In this round I calculated lattice parameter a and density for 7 crystals of space group P-6 using CP2K with optB88-vdW, and I list the values here. I list the mean atomic mass for reference. It comes from the chemical formula, not from the calculations.

```
crystal    mean atomic mass (u)   a (Å)  density (g/cm³)
Si3Ge3N8                   29.6  7.8865            4.229
TiTa2N3                    75.3  5.1776           11.212
Ta2NbN3                    82.8  5.2332           11.885
Ta2RuN3                    84.2  5.1850           12.149
Pt6Si2Ge                  144.4  6.6138           15.597
GaPt6SiGe                 149.0  6.6842           15.824
Ga2Pt6Ge                  153.6  6.6920           15.937
```

I see no clear relation between mean atomic mass and lattice parameter a in this table. Of the crystals in the table, Si3Ge3N8 has the largest lattice parameter a (7.8865 Å) and TiTa2N3 the smallest lattice parameter a (5.1776 Å).